Net spin moment per atom and density of states near the Fermi level of films with (110) faces that contain nickel, calculated values

For 16 films with (110) faces that contain nickel, we calculated the net spin moment per atom and density of states near the Fermi level with PBE, using FLEUR MaX-R8.1. The results are given below. The calculations start from structures previously relaxed with PBEsol.

| crystal | crystal structure | film | net moment per atom (μB) | DOS within 0.2 eV of the Fermi level (states/eV per atom) |
|---|---|---|---|---|
| Mg3Ni2O5(110) | – | 7 Å, Ni at the surface | 0.40 | 0.355 |
| FeNi2SiGe2(110) | – | 8 Å, Fe at the surface | 0.51 | 0.563 |
| NiPd(110) | P4/mmm | 11.3 Å | 0.55 | 1.552 |
| Ni(110) | fcc | 7.3 Å | 0.67 | 1.689 |
| AlFeNi2(110) | – | 8 Å, Fe at the surface | 0.91 | 0.871 |
| AlFe2Ni3(110) | – | 10 Å, Al at the surface | 1.00 | 0.691 |
| MnNi2Sb(110) | Heusler | 6.3 Å | 1.06 | 0.706 |
| FeNiPt2(110) | Pmmm | 8.6 Å | 1.09 | 1.080 |
| MnInNi2(110) | Heusler | 8.4 Å | 1.09 | 0.676 |
| Fe2Ni3Ru(110) | P4/mmm | 7.1 Å | 1.30 | 1.098 |
| FeNi(110) | P4/mmm | 8.8 Å | 1.68 | 0.853 |
| Mn2Fe3Ni5(110) | – | 9 Å, Mn at the surface | 1.86 | 0.879 |
| Fe2CoNi(110) | – | 8 Å, Ni at the surface | 2.05 | 0.866 |
| MnNi(110) | CsCl type | 6.1 Å | 2.15 | 0.780 |
| Mn2NiPd(110) | – | 8 Å, Mn at the surface | 2.18 | 0.555 |
| Fe3Ni(110) | Fm-3m | 7.9 Å | 2.19 | 1.054 |

No systematic trend connects the net spin moment per atom with the density of states near the Fermi level in the table. The net spin moment per atom spans from 0.40 μB for Mg3Ni2O5(110) to 2.19 μB for Fe3Ni(110).